The table covers 12 crystals that contain tungsten. Their density of states near the Fermi level and mean nearest-neighbour distance were not measured but calculated, using PBEsol as implemented in VASP. The mean atomic mass in the table was not a result of the calculations but followed from the formula.

| crystal | structure | DOS within 0.2 eV of the Fermi level (states/eV per atom) | mean nearest-neighbour distance (Å) | mean atomic mass (u) |
|---|---|---|---|---|
| Na2TiWO6 | P4/mmm | 0.070 | 2.03 | 37 |
| WMo2Si6 | Immm | 0.084 | 2.59 | 60 |
| TiTa2W2C5 | I4/mmm | 0.366 | 2.14 | 84 |
| IrWO6 | P4/mmm | 0.391 | 1.89 | 59 |
| NbW5 | Cmmm | 0.417 | 2.73 | 169 |
| TiW2 | cubic Laves | 0.438 | 2.77 | 139 |
| TaW4Mo3 | Cmmm | 0.459 | 2.72 | 151 |
| VW2N3 | P-6m2 | 0.472 | 2.13 | 77 |
| W2Si | I4/mcm | 0.564 | 2.51 | 132 |
| VWN2 | Pmn2_1 | 0.638 | 1.93 | 66 |
| Pt2WMo | Pmm2 | 0.700 | 2.73 | 167 |
| WN | P-62m | 0.816 | 2.03 | 99 |

- Where the mean nearest-neighbour distance was larger, the mean atomic mass was mostly higher too.
- WMo2Si6 and WN did not fit this. The mean nearest-neighbour distance of WMo2Si6 was larger (2.59 Å against 2.03 Å), but its mean atomic mass, 60 u, was lower than the 99 u of WN.
- The mean nearest-neighbour distance was largest for TiW2 and smallest for IrWO6, with values of 2.77 Å and 1.89 Å.